Calculated elastic constant C13, Debye temperature and elastic constant C11 of crystals of space group R3m

SevenNet-l3i5 calculations in SevenNet gave the elastic constant C13, Debye temperature and elastic constant C11 listed here for 13 crystals of space group R3m.

| crystal | C13 (GPa) | elastic Debye temperature (K) | C11 (GPa) |
|---|---|---|---|
| VWN | 198 | 270.8 | 363 |
| InTlP2 | 20 | 244.6 | 89 |
| Zn7SeS6 | 42 | 316.8 | 114 |
| Si3Sn7 | 28 | 194.3 | 65 |
| AlInCd3O6 | 104 | 294.7 | 154 |
| Zn7Se5S2 | 40 | 260.7 | 100 |
| Mg2Zn3TeSe4 | 30 | 226.6 | 75 |
| Si7GeC8 | 85 | 890.5 | 389 |
| CoNiRu2Si8 | 155 | 297.8 | 174 |
| Mg5Te4S | 20 | 205.9 | 57 |
| RuBiO3 | 93 | 248.6 | 169 |
| Mg3Zn2Se2S3 | 37 | 278.7 | 88 |
| AlNiAg | 103 | 265.6 | 140 |

Where the Debye temperature is higher, the elastic constant C11 tends to be higher too. Zn7SeS6 goes against this: its Debye temperature is higher than that of VWN (316.8 K against 270.8 K), yet its elastic constant C11 is lower (114 GPa against 363 GPa). Of all entries, Si7GeC8 has the highest Debye temperature, at 890.5 K, while Si3Sn7 has the lowest, at 194.3 K. With Debye temperature 270.8 K for VWN and 265.6 K for AlNiAg, the two are close, yet their elastic constants C11 differ clearly: 363 GPa against 140 GPa.